Crystals of two elements: calculated minimum direct gaps

For 16 crystals of two elements I calculated the minimum direct gaps with LDA in Elk 10.4.9. The results are in the table that follows. Before these calculations, all structures had been relaxed with PBEsol. I derived the mean atomic mass from each formula. It is not an output of the calculations.

| crystal | structure | mean atomic mass (u) | minimum direct gap (eV) |
|---|---|---|---|
| TlBr | rock salt | 142.1 | 1.75 |
| YP | zinc blende | 59.9 | 1.47 |
| SnC | wurtzite | 65.4 | 1.03 |
| SnC | P6_3mc | 65.4 | 0.91 |
| MgO | P6_3/mmc | 20.2 | 3.29 |
| MgTe | wurtzite | 76.0 | 2.28 |
| CsF | rock salt | 76.0 | 5.54 |
| CsCl | rock salt | 84.2 | 4.66 |
| CsCl | CsCl type | 84.2 | 5.02 |
| LiBr | rock salt | 43.4 | 4.87 |
| SiO2 | P4_2/mnm | 20.0 | 5.33 |
| GeSe | wurtzite | 75.8 | 0.83 |
| CsBr | rock salt | 106.4 | 4.06 |
| SiGe | P3m1 | 50.4 | 0.18 |
| GeO2 | I4_1/amd | 34.9 | 2.83 |
| BaO | NiAs type | 76.7 | 2.41 |

CsF has the largest minimum direct gap in the table, at 5.54 eV, and SiGe the smallest minimum direct gap, at 0.18 eV. Comparing minimum direct gap with mean atomic mass across these crystals gives no recognisable trend. The minimum direct gap goes down step by step in CsF 5.54 eV, CsCl (rock salt) 4.66 eV, CsBr 4.06 eV, as one element is exchanged for the element below it in the same group.